Computed volume per atom, minimum optical phonon frequency, density and maximum zone-centre phonon frequency without LO shift of selected crystals of three elements

The table lists the volume per atom, minimum optical phonon frequency, density and maximum zone-centre phonon frequency without LO shift of 7 crystals of three elements, calculated with r2SCAN in VASP.

| crystal | structure | volume per atom (Å³) | min. optical phonon at Γ (cm⁻¹) | density (g/cm³) | max. phonon at Γ, no LO shift (cm⁻¹) |
|---|---|---|---|---|---|
| MgCdTe2 | P3m1 | 34.548 | 35.0 | 4.709 | 247.1 |
| Al4BiP3 | Amm2 | 22.963 | 49.9 | 3.705 | 431.6 |
| ThSbSe | P4/nmm | 26.953 | 56.6 | 8.887 | 171.3 |
| SrHgO2 | R-3m | 20.407 | 92.0 | 6.514 | 654.6 |
| HfSiO4 | Cmmm | 10.069 | 152.9 | 7.437 | 878.0 |
| HfTaC2 | P4/mmm | 11.711 | 159.9 | 13.593 | 637.5 |
| Si2GeC | Pmm2 | 15.525 | 168.4 | 3.765 | 609.7 |

The volume per atom is largest for MgCdTe2, with 34.548 Å³, and smallest for HfSiO4, with 10.069 Å³. The volume per atom and the maximum zone-centre phonon frequency without LO shift tend to move in opposite directions, a larger volume per atom usually being accompanied by a lower maximum zone-centre phonon frequency without LO shift. An exception is seen for MgCdTe2 and ThSbSe: MgCdTe2 has the larger volume per atom of the two (34.548 Å³ against 26.953 Å³), yet its maximum zone-centre phonon frequency without LO shift is higher (247.1 cm⁻¹ against 171.3 cm⁻¹).